**Density, mean nearest-neighbour distance, elastic constant C44 and elastic constant C33 for crystals that contain indium, as calculated**

The following table holds 15 crystals that contain indium. For each of them the density, mean nearest-neighbour distance, elastic constant C44 and elastic constant C33 were calculated with PBE, and the program used was VASP.

```
crystal              density (g/cm³)  mean nearest-neighbour distance (Å)  C44 (GPa)  C33 (GPa)
InSb (wurtzite)                5.380                                 2.87         16      75.00
In3NiAg (P3m1)                 8.181                                 2.74         30     141.93
Al2GaInSb4 (P-42m)             4.760                                 2.73         33      68.44
GaIn2Sb2As (P3m1)              5.331                                 2.70         21      85.00
Al2In3SbAs4 (R3m)              4.800                                 2.60         24     101.83
LiInSe2 (I-42d)                4.292                                 2.59         21      45.94
GaInS3 (R32)                   4.486                                 2.51         17     120.43
Ga2InAs2P (P3m1)               4.878                                 2.50         32     124.54
InBiN2 (P4/mmm)                9.543                                 2.47         73     236.86
Al2GaInP4 (R3m)                3.392                                 2.40         37     150.90
Sc3InN4 (R-3m)                 5.328                                 2.27        102     378.15
YInN2 (P-4m2)                  5.585                                 2.23         45     131.55
Sc2GaInN4 (P-42m)              4.816                                 2.06         64     178.17
Zn2In2O5 (P6_3/mmc)            6.030                                 2.04         42     199.71
Al2GaInN4 (P-4m2)              5.040                                 1.96        126     236.83
```

The elastic constant C44 ranges from 16 GPa for InSb up to 126 GPa for Al2GaInN4. If we compare two crystals, the one with the higher elastic constant C33 will in most cases also have the higher elastic constant C44. GaInS3 and Al2GaInSb4 go against the tendency. Although the elastic constant C33 of GaInS3 is higher (120.43 GPa versus 68.44 GPa), its elastic constant C44 is lower than that of Al2GaInSb4 (17 GPa versus 33 GPa). Averaged over the 5 crystals that contain nitrogen, the elastic constant C44 is 82 GPa, compared with 27 GPa for the remaining crystals.

Keep in mind that PBE usually overestimates volumes slightly. The densities are therefore slightly too low.